# Bulk modulus and effective hole mass of crystals of three elements

Below are 9 crystals of three elements. We calculated their bulk modulus and effective hole mass with r2SCAN, using GPAW.

| crystal | structure | bulk modulus (GPa) | hole mass (mₑ) |
|---|---|---|---|
| CsGeI3 | cubic perovskite | 21 | 0.051 |
| In3AsP2 | Imm2 | 66 | 0.117 |
| Ga5InAs6 | P3m1 | 71 | 0.132 |
| RbPbI3 | cubic perovskite | 17 | 0.146 |
| InAlSb2 | P3m1 | 49 | 0.148 |
| ZnGeP2 | I-42d | 86 | 0.210 |
| TiOsTe | half-Heusler | 172 | 0.435 |
| BaSr3S4 | Pm-3m | 50 | 0.582 |
| Na3LiH4 | Pm-3m | 27 | 1.070 |

We find no clear link between bulk modulus and effective hole mass in this data. TiOsTe has the highest bulk modulus in the table, with 172 GPa. RbPbI3 has the lowest bulk modulus, with 17 GPa.